# Table of band gap, density of states near the Fermi level and layer spacing for sheets that contain aluminium

Listed here are 7 sheets that contain aluminium together with their band gap, density of states near the Fermi level and layer spacing, which were obtained from PBE+D3(BJ) calculations in GPAW 26.7.0.

| crystal | form | band gap (eV) | DOS within 0.2 eV of the Fermi level (states/eV per atom) | layer spacing (Å) |
|---|---|---|---|---|
| ZnAl2S4 | turned 180°, S over S | 0.0 | 0.1 | 12.4438 |
| Al2GeI2 | parallel, I over I | 0.0 | 0.2 | 10.5404 |
| Al2CuS4 | parallel, S over a deeper S | 0.0 | 0.3 | 11.8177 |
| Al2GePbI2 | 2 layers | 0.0 | 0.3 | 12.0228 |
| AlCuAsI | 2 layers | 0.0 | 0.4 | 6.9743 |
| VAlTe2Se2 | 2 layers | 0.0 | 0.5 | 6.3418 |
| VAlTe4 | 2 layers | 0.0 | 0.6 | 6.5986 |

In most cases, a higher density of states near the Fermi level goes together with a smaller layer spacing. Compared with Al2GeI2, Al2GePbI2 has a higher density of states near the Fermi level (0.3 states/eV per atom vs. 0.2 states/eV per atom) and still a larger layer spacing (12.0228 Å vs. 10.5404 Å), contrary to the trend. At the upper end of the range of layer spacing lies ZnAl2S4 with 12.4438 Å, and at the lower end VAlTe2Se2 with 6.3418 Å.